Calculated effective hole mass and lattice parameter a of crystals of space group P6_3mc that contain carbon

I've put the effective hole mass and lattice parameter a of 12 crystals of space group P6_3mc that contain carbon into the table below. The figures come from r2SCAN calculations run in VASP. I worked out the mean atomic mass from each formula, so it isn't a product of the calculations.

\begin{tabular}{lrrr}
\hline
crystal & mean atomic mass (u) & hole mass (mₑ) & a (Å) \\
\hline
SnC & 65.36 & 0.2 & 3.57 \\
CuTeCN & 54.29 & 0.4 & 4.30 \\
GeC & 42.32 & 0.4 & 3.23 \\
VGaC2 & 36.17 & 0.5 & 3.28 \\
SiSnC2 & 42.70 & 0.5 & 3.33 \\
HfSi2C3 & 45.12 & 0.5 & 3.22 \\
Si2SnC3 & 35.15 & 0.6 & 3.24 \\
CuSeCN & 42.13 & 0.6 & 4.02 \\
NbInC2 & 57.94 & 0.6 & 3.56 \\
NbGaC2 & 46.66 & 0.7 & 3.41 \\
CuCSN & 30.41 & 0.8 & 3.78 \\
TaGaC2 & 68.67 & 2.8 & 3.41 \\
\hline
\end{tabular}

There is no obvious link between the lattice parameter a and the mean atomic mass here. Of all the crystals here, CuTeCN has the largest lattice parameter a (4.30 Å) and HfSi2C3 the smallest (3.22 Å).